## Minimum direct gap, ionisation energy and electron affinity of films that contain silicon

For 9 films that contain silicon we calculated the minimum direct gap, ionisation energy and electron affinity with HSE06@PBE, using GPAW 26.7.0. The results are collected in the table below. The structures used here were first relaxed with LDA. The tabulated values were then calculated on those fixed structures.

| crystal | crystal structure | film | minimum direct gap (eV) | ionisation energy (eV) | electron affinity (eV) |
|---|---|---|---|---|---|
| SiO2(001) | P4_12_12 | 6.8 Å | 5.7 | 9.29 | 3.68 |
| In2Si2O7(110) | C2/m | 15.4 Å | 4.6 | 8.65 | 4.23 |
| SnSiO4(100) | P-42_1m | 8.9 Å | 3.8 | 8.97 | 5.18 |
| Si3N4(0001) | P6_3/m | 7.2 Å | 3.3 | 6.61 | 3.32 |
| Si15Sb2N18(0001) | – | 7 Å, Sb at the surface | 2.4 | 5.72 | 3.37 |
| HfSiC2(11-20) | P3m1 | 10.0 Å | 2.1 | 4.12 | 2.05 |
| SiGe3(11-20) | R3m | 7.9 Å, H-capped | 1.8 | 4.81 | 3.03 |
| SiPbO4(100) | Pmn2_1 | 6.0 Å | 1.8 | 8.82 | 7.07 |
| SiSn(0001) | R-3m | 20.6 Å, H-capped | 1.1 | 4.77 | 3.64 |

Sorting by electron affinity and by ionisation energy gives broadly similar orders, since crystals with a larger electron affinity tend to have a higher ionisation energy. When SiPbO4(100) and SiO2(001) are compared, the tendency is reversed: SiPbO4(100) has the larger electron affinity, 7.07 eV against 3.68 eV, yet its ionisation energy is lower, 8.82 eV against 9.29 eV. The largest electron affinity in the table belongs to SiPbO4(100), and the smallest electron affinity belongs to HfSiC2(11-20). Although the electron affinity of SiO2(001) (3.68 eV) almost matches that of SiSn(0001) (3.64 eV), the ionisation energy does not: 9.29 eV against 4.77 eV. Group the rows into the 4 crystals that contain oxygen and the rest. The first group has a mean electron affinity of 5.04 eV, the second a mean of 3.08 eV.